### Computed formation energy and mean nearest-neighbour distance in crystals that contain chlorine

For 6 crystals that contain chlorine, the formation energy and mean nearest-neighbour distance were calculated with PET-OMAD-S+D3(BJ), using UPET 0.3.1. The values are collected below. The mean atomic mass needs no calculation of the crystal. It is fixed by the chemical formula.

```
crystal      structure  mean atomic mass (u)  formation energy (eV/atom)  mean nearest-neighbour distance (Å)
LaCl3           P6_3/m                  61.3                      -2.089                                2.934
Mg4AsCl5         P-62m                  34.9                      -1.497                                2.484
LiCl          wurtzite                  21.2                      -1.933                                2.316
Cu4Br3Cl         P-43m                  66.2                      -0.324                                2.310
SiSnPb2Cl12         C2                  61.7                      -1.136                                2.398
SnCl4             P2/c                  52.1                      -1.041                                2.394
```

The highest formation energy in the set belongs to Cu4Br3Cl at -0.324 eV/atom, the lowest to LaCl3 at -2.089 eV/atom. Sorting by mean nearest-neighbour distance roughly sorts by formation energy as well, but in the opposite direction. Compare SiSnPb2Cl12 and LiCl: the mean nearest-neighbour distance is 2.398 Å for SiSnPb2Cl12 and 2.316 Å for LiCl, while the formation energy is -1.136 eV/atom and -1.933 eV/atom. So here the larger mean nearest-neighbour distance goes with the higher formation energy. Compare LiCl and Cu4Br3Cl. Their mean nearest-neighbour distances nearly match (2.316 Å against 2.310 Å), while their formation energies are clearly apart (-1.933 eV/atom against -0.324 eV/atom).